## Calculated band gap, minimum optical phonon frequency and density for crystals that contain potassium

What follows is a table of 11 crystals that contain potassium. For each, the band gap, minimum optical phonon frequency and density come from calculations with r2SCAN, carried out in the unnamed plane-wave code.

\begin{tabular}{lrrr}
\hline
crystal & band gap (eV) & min. optical phonon at Γ (cm⁻¹) & density (g/cm³) \\
\hline
K2GeF6 (P-3m1) & 7.3 & 86.1 & 3.5 \\
K2SrCdSb2 (Pmc2\_1) & 0.7 & 49.2 & 4.3 \\
RbKCl2 (P4/mmm) & 5.6 & 46.9 & 2.4 \\
KInTe2 (I4/mcm) & 1.4 & 52.3 & 4.8 \\
KTi2PC (P4mm) & 0.0 & 85.2 & 2.7 \\
K4PI (R-3m) & 0.2 & 43.0 & 2.0 \\
KSbO2 (R-3m) & 0.3 & -205.6 & 4.8 \\
KIn2Cl3 (Immm) & 2.5 & -80.1 & 3.2 \\
KAsO2 (R-3m) & 0.6 & -268.7 & 4.2 \\
K2TaSbO6 (P4/mmm) & 1.4 & 65.6 & 6.3 \\
KInSe2 (R-3m) & 1.7 & 91.6 & 4.7 \\
\hline
\end{tabular}

There is no evident pattern connecting the minimum optical phonon frequency with the density among these crystals.

In the table of phonon frequencies, a negative number marks an imaginary frequency. Such a value means that the structure is not stable in the form shown. It is worth keeping in mind that such calculations cannot tell whether every one of these crystals can be produced. Some of them are known only from theory.